For 15 point defects in crystals that contain oxygen we compute the gap between filled and empty levels and defect formation energy with PBEsol, using the unnamed plane-wave code, and collect the results in the table below.

```json
[
  {"crystal": "Th2SiGeO8", "crystal structure": "I-4m2", "defect": "O interstitial, cell of 49 atoms", "gap between filled and empty levels (eV)": 4.21, "defect formation energy (eV)": 1.31},
  {"crystal": "Ba2CaWO6", "crystal structure": "I4/m", "defect": "Ba-on-Ca antisite, cell of 40 atoms", "gap between filled and empty levels (eV)": 2.82, "defect formation energy (eV)": 2.55},
  {"crystal": "HfTiO4", "crystal structure": "Pmc2_1", "defect": "O interstitial, cell of 25 atoms", "gap between filled and empty levels (eV)": 2.82, "defect formation energy (eV)": 0.57},
  {"crystal": "MgZnO2", "crystal structure": "R-3m", "defect": "Mg-on-Zn antisite, cell of 52 atoms", "gap between filled and empty levels (eV)": 2.68, "defect formation energy (eV)": -2.84},
  {"crystal": "Mg2GeSnO6", "crystal structure": "R3", "defect": "O vacancy (site 2 of 2), cell of 39 atoms", "gap between filled and empty levels (eV)": 2.09, "defect formation energy (eV)": 4.82},
  {"crystal": "SnPbB2O6", "crystal structure": "R-3", "defect": "Pb-on-Sn antisite, cell of 40 atoms", "gap between filled and empty levels (eV)": 2.03, "defect formation energy (eV)": 2.74},
  {"crystal": "Al2H2SO3", "crystal structure": "–", "defect": "O vacancy (site 3 of 3), sheet, cell of 31 atoms", "gap between filled and empty levels (eV)": 2.01, "defect formation energy (eV)": 4.38},
  {"crystal": "AlGaIn2O6", "crystal structure": "P-6m2", "defect": "Ga-on-In antisite, cell of 30 atoms", "gap between filled and empty levels (eV)": 1.70, "defect formation energy (eV)": -0.43},
  {"crystal": "Na3VO4", "crystal structure": "I-42m", "defect": "O vacancy, +2.4% biaxial strain in the (001) plane, cell of 31 atoms", "gap between filled and empty levels (eV)": 1.55, "defect formation energy (eV)": 5.05},
  {"crystal": "Y2ScAlO6", "crystal structure": "R3", "defect": "O vacancy (next to 1 Al, 1 Sc and 2 Y), cell of 39 atoms", "gap between filled and empty levels (eV)": 1.48, "defect formation energy (eV)": 6.62},
  {"crystal": "InAgSe2O8", "crystal structure": "C2/m", "defect": "O vacancy (site 1 of 3), cell of 35 atoms", "gap between filled and empty levels (eV)": 0.82, "defect formation energy (eV)": 0.98},
  {"crystal": "K4IrO4", "crystal structure": "I4/m", "defect": "Ir interstitial, cell of 37 atoms", "gap between filled and empty levels (eV)": 0.03, "defect formation energy (eV)": 2.55},
  {"crystal": "ZrO2", "crystal structure": "P2_1/c", "defect": "Li interstitial, cell of 25 atoms", "gap between filled and empty levels (eV)": 0.00, "defect formation energy (eV)": 0.77},
  {"crystal": "La2Ti2O7", "crystal structure": "Cmc2_1", "defect": "O vacancy (site 1 of 7), cell of 43 atoms", "gap between filled and empty levels (eV)": 0.00, "defect formation energy (eV)": 5.39},
  {"crystal": "Ca2Ti2MnO8", "crystal structure": "C2/m", "defect": "F interstitial, cell of 27 atoms", "gap between filled and empty levels (eV)": 0.00, "defect formation energy (eV)": -0.56}
]
```

We find no clear connection between the gap between filled and empty levels and the defect formation energy of these crystals. The defect formation energy spans a range from -2.84 eV for the Mg-on-Zn antisite in MgZnO2 to 6.62 eV for the O vacancy in Y2ScAlO6. Throughout, the defects are neutral, and the pure elements serve as the reference for the atoms that are exchanged.